The table below gives the band gap, ionisation energy and electron affinity of 6 sheets that contain tin, all calculated with HSEsol in VASP. For the geometries, I used structures that had been relaxed with r2SCAN beforehand.

| crystal | band gap (eV) | ionisation energy (eV) | electron affinity (eV) |
|---|---|---|---|
| SnS2 | 2.418 | 7.43 | 5.015 |
| SnSe2 | 1.470 | 6.64 | 5.170 |
| SnO2 | 4.466 | 9.65 | 5.186 |
| SnTe2 | 0.242 | 5.61 | 5.369 |
| HfSnS4 | 1.126 | 7.28 | 6.149 |
| HfSnSe4 | 0.249 | 6.45 | 6.205 |

Of all the crystals here, SnO2 has the largest band gap (4.466 eV) and SnTe2 the smallest (0.242 eV). Broadly, the higher the ionisation energy, the larger the band gap, though the rule is not strict. Take HfSnS4 and SnSe2, which do not fit: the ionisation energy of HfSnS4 is higher (7.28 eV, against 6.64 eV for SnSe2), whilst its band gap is smaller (1.126 eV, against 1.470 eV).